This table collects the volume per atom, density and minimum optical phonon frequency of 15 crystals of space group P4mm. The values come from SevenNet-l3i5 calculations carried out in SevenNet.

```
crystal,volume per atom (Å³),density (g/cm³),min. optical phonon at Γ (cm⁻¹)
BaCaMn2Bi4,30.013,7.768,-25.2
TaNb2SbO10,19.296,3.986,-176.1
ScHf3Al12,17.305,5.423,38.6
Mn2Cu2PbAs,16.098,8.924,67.3
CrMoO6,15.390,3.290,-235.2
ZrSnO3,15.068,5.685,-121.9
HfNi2PdGe2,14.882,10.183,61.4
CrInFeCu,14.501,8.193,135.1
BaTaNO2,14.467,8.362,118.9
Ti2Al5Cu2Rh5,13.943,7.420,43.9
SrTaNO2,13.716,7.617,94.4
CaTaNO2,13.548,6.546,82.3
Zn2Fe3Co3C2,10.631,7.796,47.1
ZrTiMo2N4,10.630,7.557,-133.9
Hf3Ti5N8,10.550,8.725,106.9
```

Crystals with a higher minimum optical phonon frequency tend to have a higher density as well. Compare CrInFeCu and HfNi2PdGe2. The minimum optical phonon frequency is higher for CrInFeCu (135.1 cm⁻¹) than for HfNi2PdGe2 (61.4 cm⁻¹), while the density is lower for CrInFeCu (8.193 g/cm³) than for HfNi2PdGe2 (10.183 g/cm³). The series CaTaNO2 82.3 cm⁻¹, SrTaNO2 94.4 cm⁻¹, BaTaNO2 118.9 cm⁻¹ shows a steady rise in minimum optical phonon frequency down the group. No crystal in the table exceeds the minimum optical phonon frequency of CrInFeCu, which is 135.1 cm⁻¹. None falls below that of CrMoO6, which is -235.2 cm⁻¹. A negative value in the frequency column marks an imaginary mode. Such a mode means that this form of the structure is not stable. These calculations leave open whether every crystal listed can be made. Some are known only on paper.